## Summary of change in volume per atom and distance to the site's neighbours for point defects in crystals that contain carbon

For 9 point defects in crystals that contain carbon, the change in volume per atom and distance to the site's neighbours were calculated with MACE-MPA-0, using MACE, and are summarised in the table.

| crystal | crystal structure | defect | change in volume (%) | mean distance to neighbours (Å) |
|---|---|---|---|---|
| Si5C | P2/m | O-doped, cell of 24 atoms | 5.42 | 1.5314 |
| Hf2Ti3C2N3 | Cm | 16.7% Si | 3.38 | 2.4035 |
| Hf4C3N | Pm-3m | Se-doped, cell of 32 atoms | 3.08 | 2.4964 |
| ZrHfCN | R3m | P-doped, cell of 28 atoms | 2.59 | 2.4665 |
| SrSnCO | P3m1 | Cl-doped, cell of 36 atoms | 2.10 | 2.7347 |
| Ti3Ta3Al2C4 | P3m1 | 16.7% Hf | 1.88 | 2.2757 |
| NbVC2 | P-6m2 | S-doped, cell of 36 atoms | 1.87 | 2.3514 |
| Si3C | R-3m | N-doped, cell of 32 atoms | 0.32 | 2.0390 |
| HfTaC2 | R-3m | 7.14% N | −0.40 | 2.2937 |

A clear connection between the change in volume per atom and the distance to the site's neighbours is not apparent in these data. Values of the distance to the site's neighbours range from 1.5314 Å for O-doped Si5C to 2.7347 Å for Cl-doped SrSnCO.